# Crystals of space group P2 compared by band gap and mean nearest-neighbour distance

PBE calculations in CP2K gave the band gap and mean nearest-neighbour distance listed here for 13 crystals of space group P2.

```
crystal	band gap (eV)	mean nearest-neighbour distance (Å)
LuYTa2O8	4.14	1.97
YScTaNbO8	3.62	1.97
HfTi3O8	2.67	1.90
SiSnCO6	2.38	1.54
SiGe2Sn3O12	2.28	1.79
WSn3O8	0.68	2.00
AlCuMo2O8	0.55	1.87
InCuW2O8	0.51	1.90
Zr3WSi5Ge3	0.00	2.65
Ti2Al5Ag	0.00	2.78
GeSn	0.00	2.84
AlCuMo2S8	0.00	2.34
AlCuMo2Se8	0.00	2.47
```

Broadly, mean nearest-neighbour distance and band gap run opposite, so a larger mean nearest-neighbour distance usually means a smaller band gap. LuYTa2O8 goes against this: its mean nearest-neighbour distance is larger than that of SiGe2Sn3O12 (1.97 Å against 1.79 Å), yet its band gap is larger (4.14 eV against 2.28 eV).

Such calculations cannot tell whether each of these crystals can be made. Some exist only on paper.